For each of 12 crystals of space group C2/m that contain nitrogen, the table gives the mean nearest-neighbour distance and formation energy, computed with PBEsol using the VASP code.

```
crystal     mean nearest-neighbour distance (Å)  formation energy (eV/atom)
La5AsN4                                    2.56                     -1.3436
Zr6CN5                                     2.28                     -1.8234
ZrHf2CN2                                   2.25                     -1.7015
Zr3Hf2N5                                   2.24                     -1.9796
Sc5In2N7                                   2.23                     -1.4195
Hf8C3N3                                    2.22                     -1.2928
Hf5NbN6                                    2.22                     -1.8649
Ta3NbN4                                    2.19                     -1.2981
Sc2Ga2InN5                                 2.16                     -0.8237
Sc5Al3N8                                   2.13                     -1.7383
NbNO                                       1.93                     -1.8443
HfMoN2O2                                   1.91                     -1.6894
```

No crystal in the table has a mean nearest-neighbour distance above that of La5AsN4, which comes to 2.56 Å, and none falls below that of HfMoN2O2, at 1.91 Å. Plotting the mean nearest-neighbour distance against the formation energy for these crystals would give a scatter with no clear trend.